## Results for films that contain oxygen: band gap and ionisation energy

Calculations with PBE in SIESTA give the band gap and ionisation energy of 12 films that contain oxygen. The table collects the results. The geometries were not relaxed with the same method. They had been relaxed with PBEsol in advance.

```
crystal	crystal structure	film	band gap (eV)	ionisation energy (eV)
HfO2(100)	rutile	4.8 Å	4.48	7.53
AlHO2(001)	Pa-3	4.8 Å	4.44	6.84
NaNbO3(10-11)	R-3	4.4 Å	3.84	6.16
ZrHfO4(110)	I4_1/a	3.6 Å	3.68	5.99
ZrO2(100)	Pca2_1	7.9 Å	3.57	7.14
SrZrO3(001)	Pnma	8.6 Å	3.54	5.44
Ga2O3(0001)	R-3c	9.0 Å	2.91	6.85
HfTiO4(001)	P2_1	5.1 Å	2.87	4.56
Mg3ZnO4(110)	P4/mmm	10.6 Å	2.71	4.61
AlGaO3(001)	C2/m	11.1 Å	1.89	6.64
TiGeO4(001)	P-42_1m	11.8 Å	1.51	5.52
Sc2O3(10-11)	P-3m1	10.3 Å	0.99	2.37
```

The band gap and the ionisation energy tend to rise together. Where the band gap is larger, the ionisation energy is mostly higher too. Compare SrZrO3(001) and AlGaO3(001). The band gap of SrZrO3(001) is larger, at 3.54 eV against 1.89 eV. Yet its ionisation energy is lower: 5.44 eV against 6.64 eV.

Of all entries, HfO2(100) has the highest ionisation energy (7.53 eV). At the other end stands Sc2O3(10-11), with 2.37 eV. The crystals Ga2O3(0001) and HfTiO4(001) have almost equal band gap (2.91 eV and 2.87 eV). Yet their ionisation energy is clearly different (6.85 eV and 4.56 eV).